### Comparison of crystals of four elements by band gap, effective electron mass and effective hole mass

The table lists the band gap, effective electron mass and effective hole mass of 15 crystals of four elements, calculated with PBE in VASP.

```json
[
  {"crystal": "YSc2InN4", "structure": "P4/mmm", "band gap (eV)": 0.34, "electron mass (mₑ)": 0.24, "hole mass (mₑ)": 0.37},
  {"crystal": "Al4Sb2AsP", "structure": "R3m", "band gap (eV)": 0.40, "electron mass (mₑ)": 0.15, "hole mass (mₑ)": 0.23},
  {"crystal": "HgPb4Te4Se", "structure": "R3m", "band gap (eV)": 0.58, "electron mass (mₑ)": 0.25, "hole mass (mₑ)": 0.52},
  {"crystal": "ZnPb3Te3Se", "structure": "R3m", "band gap (eV)": 0.63, "electron mass (mₑ)": 0.53, "hole mass (mₑ)": 0.55},
  {"crystal": "Zn3CdTe2Se2", "structure": "P-4m2", "band gap (eV)": 0.69, "electron mass (mₑ)": 0.07, "hole mass (mₑ)": 0.17},
  {"crystal": "SrTiCu2Se4", "structure": "Ama2", "band gap (eV)": 0.76, "electron mass (mₑ)": 1.15, "hole mass (mₑ)": 0.69},
  {"crystal": "Li4ZnCd3P4", "structure": "P-43m", "band gap (eV)": 0.79, "electron mass (mₑ)": 0.09, "hole mass (mₑ)": 0.18},
  {"crystal": "Ag2P2TeS5", "structure": "Cm", "band gap (eV)": 1.07, "electron mass (mₑ)": 1.69, "hole mass (mₑ)": 1.09},
  {"crystal": "BeCd2SeS2", "structure": "Imm2", "band gap (eV)": 1.20, "electron mass (mₑ)": 0.16, "hole mass (mₑ)": 0.34},
  {"crystal": "Zn3Cd2PbSe6", "structure": "Cm", "band gap (eV)": 1.23, "electron mass (mₑ)": 0.29, "hole mass (mₑ)": 1.26},
  {"crystal": "Cs4SnPb3I12", "structure": "I4/m", "band gap (eV)": 1.30, "electron mass (mₑ)": 0.19, "hole mass (mₑ)": 0.20},
  {"crystal": "YAlGaN3", "structure": "Imm2", "band gap (eV)": 1.37, "electron mass (mₑ)": 0.18, "hole mass (mₑ)": 0.42},
  {"crystal": "Mg3Zn4CdS8", "structure": "Pm", "band gap (eV)": 2.20, "electron mass (mₑ)": 0.20, "hole mass (mₑ)": 0.56},
  {"crystal": "ZrSiN2O", "structure": "Cm", "band gap (eV)": 2.77, "electron mass (mₑ)": 1.27, "hole mass (mₑ)": 1.40},
  {"crystal": "SiGe2SnO8", "structure": "C2", "band gap (eV)": 2.84, "electron mass (mₑ)": 0.57, "hole mass (mₑ)": 3.68}
]
```

Ordered by effective electron mass, the crystals fall roughly into the same order of effective hole mass. Ag2P2TeS5 is an exception: its effective electron mass is larger than that of SiGe2SnO8 (1.69 mₑ against 0.57 mₑ), yet its effective hole mass is smaller (1.09 mₑ against 3.68 mₑ). Another counterexample concerns HgPb4Te4Se and Mg3Zn4CdS8. Although HgPb4Te4Se has the larger effective electron mass of the two (0.25 mₑ versus 0.20 mₑ), its effective hole mass is smaller (0.52 mₑ versus 0.56 mₑ). Crystals that contain cadmium, 5 in number, average 0.16 mₑ in effective electron mass, while the remainder average 0.62 mₑ.